## Calculated effective electron mass and minimum direct gap of crystals that contain hydrogen

The table below lists the effective electron mass and minimum direct gap of 11 crystals that contain hydrogen, calculated with PBE in CP2K.

```
crystal             electron mass (mₑ)  minimum direct gap (eV)
MgZnFeH6 (F-43m)                  0.88                      2.0
InHO (Fddd)                       0.49                      2.2
Li6HS2Cl (C2)                     0.56                      4.0
SrMgFeH6 (F-43m)                  0.89                      1.6
Cu6HS2Cl (C2)                     0.28                      0.8
AgHF2 (R-3m)                      0.58                      1.6
Sc2P3H3O9 (P6_3/m)                1.92                      4.6
Ca3ReH7 (P6_3/mmc)                0.92                      1.4
Ga2P3H3O9 (P6_3/m)                0.80                      5.1
Na3AsH6O7 (R3)                    0.50                      4.1
LiAgH2 (Pmn2_1)                   0.57                      2.1
```

The largest effective electron mass in the table belongs to Sc2P3H3O9 (1.92 mₑ), and the smallest to Cu6HS2Cl (0.28 mₑ). I see no clear relation between the effective electron mass and the minimum direct gap in this table.